## Overview of density and mean nearest-neighbour distance in crystals of two elements

This table collects 9 crystals of two elements. Their density and mean nearest-neighbour distance were calculated with UPET 0.3.1 at the PET-MAD-S 1.6 level. Keep in mind that the mean atomic mass comes from the chemical formula, not from the calculations.

```
crystal   structure  density (g/cm³)  mean atomic mass (u)  mean nearest-neighbour distance (Å)
Si5C3            Pm              2.9                    22                               1.8332
Si7Sn           R3m              3.0                    39                               2.3785
NiRu2        P4/nmm             11.5                    87                               2.5528
Al3Ga2         C2/m              4.5                    44                               2.8133
BaP           P-6m2              4.2                    84                               2.8215
Ag4Bi          Ccce              9.9                   128                               2.8507
InSe      NiAs type              6.3                    97                               2.9505
Ca2Ge      P6_3/mmc              3.2                    51                               3.1016
MgCd3    Cu3Au type              7.1                    90                               3.1034
```

If you sort by mean nearest-neighbour distance, MgCd3 comes out on top with 3.1034 Å, while Si5C3 sits at the bottom with 1.8332 Å. Looking at mean nearest-neighbour distance and mean atomic mass side by side, most crystals with a larger mean nearest-neighbour distance also show a higher mean atomic mass. An example that goes the other way: the mean nearest-neighbour distance of Ca2Ge (3.1016 Å) is larger than that of NiRu2 (2.5528 Å), and still Ca2Ge has a lower mean atomic mass, 51 u compared with 87 u. MgCd3 and Ag4Bi also go against the tendency: MgCd3 has the larger mean nearest-neighbour distance of the two (3.1034 Å against 2.8507 Å), yet its mean atomic mass is lower (90 u against 128 u).